### Calculated density and volume per atom of crystals that contain oxygen

For this exercise I calculated the density and volume per atom of 13 crystals that contain oxygen with CHGNet 0.3.0, running the chgnet package, and collected the results in the table below. The mean atomic mass in the table is not a result of the calculations. It follows from the formula alone.

| crystal | structure | mean atomic mass (u) | density (g/cm³) | volume per atom (Å³) |
|---|---|---|---|---|
| Al2O3 | Pna2_1 | 20 | 3.65 | 9.280 |
| V6O13 | C2/m | 27 | 3.70 | 12.129 |
| Sr2ScVO6 | P4/mmm | 37 | 4.76 | 12.801 |
| TiNi4SiO8 | F-43m | 31 | 5.11 | 10.182 |
| Ni4SiGeO8 | F-43m | 33 | 5.52 | 9.966 |
| ZrHfTi2O8 | P-1 | 41 | 5.79 | 11.798 |
| MnCuO2 | P4/mmm | 38 | 5.97 | 10.461 |
| LaYIn2O6 | P3m1 | 55 | 6.55 | 14.037 |
| WO3 | P-42_1m | 58 | 6.64 | 14.492 |
| Zn3WPb3Sb2O14 | P321 | 64 | 6.77 | 15.673 |
| BaHf2SnO6 | Pmm2 | 71 | 7.99 | 14.735 |
| Lu2VBiO8 | I-4 | 61 | 8.23 | 12.408 |
| Hf3TiO8 | I-42m | 59 | 8.88 | 11.090 |

I see a tendency for volume per atom and mean atomic mass to go up together, with some exceptions. Not every pair fits. The mean atomic mass of Sr2ScVO6 is lower than that of Hf3TiO8 (37 u against 59 u), although the volume per atom of Sr2ScVO6 is larger (12.801 Å³ against 11.090 Å³). V6O13 and MnCuO2 do not follow the tendency either: V6O13 has the larger volume per atom (12.129 Å³ against 10.461 Å³), yet its mean atomic mass is lower (27 u against 38 u). The volume per atom ranges from 9.280 Å³ for Al2O3 up to 15.673 Å³ for Zn3WPb3Sb2O14.